Crystals of space group Fm-3m: calculated product of resistivity and mean free path and density of states near the Fermi level

The following table summarises the product of resistivity and mean free path and density of states near the Fermi level of 9 crystals of space group Fm-3m, each calculated with PBE as implemented in VASP.

```json
[
  {"crystal": "TaNb3", "resistivity × mean free path (×10⁻¹⁶ Ω m²)": 4.10, "DOS within 0.2 eV of the Fermi level (states/eV per atom)": 1.5},
  {"crystal": "YAl3", "resistivity × mean free path (×10⁻¹⁶ Ω m²)": 7.89, "DOS within 0.2 eV of the Fermi level (states/eV per atom)": 0.6},
  {"crystal": "Fe3Si", "resistivity × mean free path (×10⁻¹⁶ Ω m²)": 10.76, "DOS within 0.2 eV of the Fermi level (states/eV per atom)": 0.8},
  {"crystal": "Ta3Nb", "resistivity × mean free path (×10⁻¹⁶ Ω m²)": 4.23, "DOS within 0.2 eV of the Fermi level (states/eV per atom)": 1.4},
  {"crystal": "Nb3W", "resistivity × mean free path (×10⁻¹⁶ Ω m²)": 4.93, "DOS within 0.2 eV of the Fermi level (states/eV per atom)": 1.1},
  {"crystal": "W3Mo", "resistivity × mean free path (×10⁻¹⁶ Ω m²)": 8.38, "DOS within 0.2 eV of the Fermi level (states/eV per atom)": 0.5},
  {"crystal": "YAg3", "resistivity × mean free path (×10⁻¹⁶ Ω m²)": 11.04, "DOS within 0.2 eV of the Fermi level (states/eV per atom)": 0.6},
  {"crystal": "NbFe3", "resistivity × mean free path (×10⁻¹⁶ Ω m²)": 15.87, "DOS within 0.2 eV of the Fermi level (states/eV per atom)": 0.5},
  {"crystal": "Nb3Mo", "resistivity × mean free path (×10⁻¹⁶ Ω m²)": 4.92, "DOS within 0.2 eV of the Fermi level (states/eV per atom)": 1.1}
]
```

Looking down the table, one sees that the product of resistivity and mean free path mostly runs opposite to the density of states near the Fermi level: crystals with a higher density of states near the Fermi level usually have a smaller product of resistivity and mean free path. The trend does not hold for YAg3 and W3Mo. Although YAg3 has the higher density of states near the Fermi level of the two (0.6 states/eV per atom against 0.5 states/eV per atom), its product of resistivity and mean free path is larger than that of W3Mo (11.04 ×10⁻¹⁶ Ω m² against 8.38 ×10⁻¹⁶ Ω m²).